For this part of the report, 8 crystals of space group P2_1 that contain oxygen were calculated with PBEsol in GPAW 26.7.0, and their band gap, density and lattice parameter a are given in the table. The mean atomic mass followed from the formula and was therefore not one of the calculated results.

| crystal | mean atomic mass (u) | band gap (eV) | density (g/cm³) | a (Å) |
|---|---|---|---|---|
| HfNbNO3 | 55.6 | 2.5 | 8.4 | 5.0305 |
| VWO4 | 49.8 | 0.0 | 8.0 | 5.4669 |
| ZrHfSn2O8 | 52.9 | 2.6 | 7.1 | 5.7930 |
| ZrNbNO3 | 41.0 | 2.5 | 6.1 | 5.0339 |
| TiNbNO3 | 33.8 | 2.0 | 5.6 | 4.8742 |
| SnCO4 | 32.5 | 1.8 | 4.8 | 4.9197 |
| AlNO4 | 17.5 | 5.4 | 2.6 | 4.4403 |
| AlPO4 | 20.3 | 5.6 | 2.1 | 5.0278 |

ZrHfSn2O8 had the largest lattice parameter a of all the crystals, 5.7930 Å, whereas the lattice parameter a of AlNO4 was the smallest, 4.4403 Å. Crystals with a higher mean atomic mass tended to have a larger lattice parameter a as well. An exception to this was HfNbNO3: its mean atomic mass (55.6 u) was higher than that of VWO4 (49.8 u), but its lattice parameter a (5.0305 Å) was smaller than that of VWO4 (5.4669 Å). Another exception was TiNbNO3 compared with AlPO4. With 33.8 u, TiNbNO3 had the higher mean atomic mass (against 20.3 u for AlPO4), yet we obtained a smaller lattice parameter a for TiNbNO3, 4.8742 Å against 5.0278 Å. For TiNbNO3 4.8742 Å, ZrNbNO3 5.0339 Å, HfNbNO3 5.0305 Å, where one element was exchanged for the one below it in its group, the lattice parameter a showed no steady trend. For the 4 crystals that contain nitrogen, the mean lattice parameter a came to 4.8447 Å, compared with 5.3018 Å for all the others.